**Calculated Fermi velocity and Young's modulus for crystals of two elements**

This memo reports Fermi velocity and Young's modulus for 10 crystals of two elements. All values come from RPBE calculations in SIESTA.

| crystal | structure | mean Fermi velocity (×10⁵ m/s) | Young's modulus (GPa) |
|---|---|---|---|
| HfAs | rock salt | 8.01 | 144.07 |
| NiSi2 | fluorite | 7.06 | 122.90 |
| HfN | NiAs type | 4.96 | 318.90 |
| WS3 | ReO3 type | 4.93 | 109.60 |
| HfN | wurtzite | 4.09 | 125.15 |
| AlIr | CsCl type | 3.81 | 242.93 |
| Hf2Co | antifluorite | 3.56 | 77.91 |
| ScCd | CsCl type | 3.35 | 86.55 |
| HfN | WC type | 3.30 | 332.56 |
| AlCo | CsCl type | 2.99 | 259.82 |

In this set the Young's modulus does not follow the Fermi velocity in any clear way. HfN (WC type) tops the table in Young's modulus with 332.56 GPa. Hf2Co sits at the bottom with 77.91 GPa.